**Crystals that contain arsenic: Poisson's ratio and volume per atom**

Using the unnamed code with PBE, we obtained the Poisson's ratio and volume per atom of 9 crystals that contain arsenic, listed in the table below.

| crystal | structure | Poisson's ratio | volume per atom (Å³) |
|---|---|---|---|
| AlGaAsN | Pmm2 | 0.284 | 16.547 |
| GaInSbAs | I2_12_12_1 | 0.260 | 29.724 |
| GaAlAs2 | R3m | 0.240 | 23.605 |
| Al2In2AsP3 | Cmm2 | 0.271 | 24.118 |
| InAsO4 | Cmmm | 0.307 | 11.504 |
| Ca2Mg4As3N | Cm | 0.238 | 21.453 |
| TaAs | I4_1md | 0.262 | 17.588 |
| Ti4Co4Sb3As | P-43m | 0.272 | 16.482 |
| Cs4RbCa2As3 | I4/mmm | 0.255 | 39.877 |

No crystal in the table exceeds the Poisson's ratio of InAsO4, and none falls below that of Ca2Mg4As3N. As the Poisson's ratio grows, the volume per atom tends to fall, though not in every case. GaInSbAs and Ca2Mg4As3N go against this tendency. GaInSbAs has the higher Poisson's ratio (0.260 against 0.238), yet its volume per atom, 29.724 Å³, is larger than that of Ca2Mg4As3N, 21.453 Å³. With Poisson's ratios of 0.260 and 0.262, GaInSbAs and TaAs are close in Poisson's ratio. Their volumes per atom differ clearly, at 29.724 Å³ and 17.588 Å³. Averaged over the 3 crystals that contain indium, the Poisson's ratio is 0.279. The remaining crystals average 0.259. Whether each of these crystals can actually be made is not settled by such calculations, and some are known only on paper.